Calculated mean nearest-neighbour distance and elastic constant C44 of crystals of space group R3m that contain sulfur

All mean nearest-neighbour distance and elastic constant C44 values for the 14 crystals of space group R3m that contain sulfur below were calculated in SevenNet at the SevenNet-0 level.

| crystal | mean nearest-neighbour distance (Å) | C44 (GPa) |
|---|---|---|
| In2CS | 2.28 | 19.3 |
| MgZn4S5 | 2.37 | 24.3 |
| MnZnS2 | 2.37 | 18.0 |
| Zn4HgS5 | 2.37 | 21.8 |
| Zn3CdHgS5 | 2.41 | 16.2 |
| Zn3CdSeS3 | 2.41 | 20.6 |
| Mg2Zn3Se2S3 | 2.41 | 20.0 |
| Al3GaCd4As4S4 | 2.42 | 12.7 |
| Mg2SeS | 2.50 | 14.9 |
| KNbS3 | 2.51 | 0.6 |
| Mg4TeSeS2 | 2.54 | 14.4 |
| ZnHgTeS | 2.57 | 8.3 |
| ZrSn3TeS7 | 2.61 | 12.0 |
| In4CdSb4S | 2.77 | 10.8 |

There is a general tendency for the elastic constant C44 to be lower in crystals whose mean nearest-neighbour distance is larger. This is not without exceptions. Zn3CdSeS3, whose mean nearest-neighbour distance of 2.41 Å is larger than that of MnZnS2 (2.37 Å), has an elastic constant C44 of 20.6 GPa, which is higher than the 18.0 GPa of MnZnS2. A further exception concerns ZrSn3TeS7 and KNbS3: ZrSn3TeS7 has the larger mean nearest-neighbour distance of the two, 2.61 Å against 2.51 Å, yet its elastic constant C44 is higher than that of KNbS3, with 12.0 GPa compared with 0.6 GPa. Mg2SeS and KNbS3 nearly match in mean nearest-neighbour distance, at 2.50 Å and 2.51 Å, but not in elastic constant C44, where they give 14.9 GPa and 0.6 GPa.